### Calculated net spin moments per atom for crystals that contain rubidium

The values of net spin moments per atom shown here for 8 crystals that contain rubidium were obtained from calculations with r2SCAN, run in VASP. Before these calculations, all structures were relaxed with PBE+U. The mean atomic mass is not a result of the calculations, but follows directly from the chemical formula.

```
crystal      structure  net moment per atom (μB)  mean atomic mass (u)
Rb3Co2F9      P6_3/mmc                      0.57                  38.9
Rb3NiGe2O7        C2/c                      0.23                  44.0
Rb4Mg3NiF12       Cmmm                      0.10                  35.1
Rb4MnCo3F12       Cmmm                      0.10                  40.1
RbV3P5O19           P1                      0.04                  24.9
RbNaMnO2          Cccm                      0.00                  39.1
Rb2Zn2Fe4O7   P4_2/mnm                      0.00                  42.5
RbNb2FeO7       Pmc2_1                      0.00                  39.9
```

In this table, mean atomic mass and net spin moment per atom show no clear relation to each other. Among the 5 crystals that contain oxygen, the net spin moment per atom averages 0.05 μB. For the remaining crystals, the average is 0.26 μB. For Rb3Co2F9 and RbNaMnO2, the mean atomic mass is nearly equal (38.9 u against 39.1 u), whereas the net spin moment per atom differs markedly (0.57 μB against 0.00 μB).